# Films with (10-10) faces: mean nearest-neighbour distance and density of states near the Fermi level

The table below lists the mean nearest-neighbour distance and density of states near the Fermi level of 9 films with (10-10) faces, calculated with PBEsol in Quantum ESPRESSO.

| crystal | crystal structure | film | mean nearest-neighbour distance (Å) | DOS within 0.2 eV of the Fermi level (states/eV per atom) |
|---|---|---|---|---|
| Sr(10-10) | – | 7 Å, Sr at the surface | 4.06 | 1.401 |
| La(10-10) | hcp | 9.5 Å | 3.56 | 1.852 |
| RhPb(10-10) | P6/mmm | 13.1 Å | 2.72 | 0.643 |
| Pd(10-10) | hcp | 11.8 Å | 2.69 | 2.081 |
| Ir(10-10) | hcp | 11.8 Å | 2.66 | 1.361 |
| PdSe(10-10) | NiAs type | 6.6 Å | 2.56 | 0.493 |
| NiTe(10-10) | NiAs type | 6.9 Å | 2.55 | 0.551 |
| Ta2V3Si(10-10) | P6_3/mmc | 8.4 Å | 2.49 | 1.056 |
| Ti3CN2(10-10) | P-3m1 | 7.8 Å | 1.97 | 0.403 |

Crystals with a higher density of states near the Fermi level generally had a larger mean nearest-neighbour distance as well. Pd(10-10) and Sr(10-10) went against this trend. Pd(10-10) had the higher density of states near the Fermi level of the two (2.081 states/eV per atom against 1.401 states/eV per atom), yet its mean nearest-neighbour distance was smaller: 2.69 Å against 4.06 Å. The upper end of the density of states near the Fermi level range was 2.081 states/eV per atom, for Pd(10-10). The lower end was 0.403 states/eV per atom, for Ti3CN2(10-10).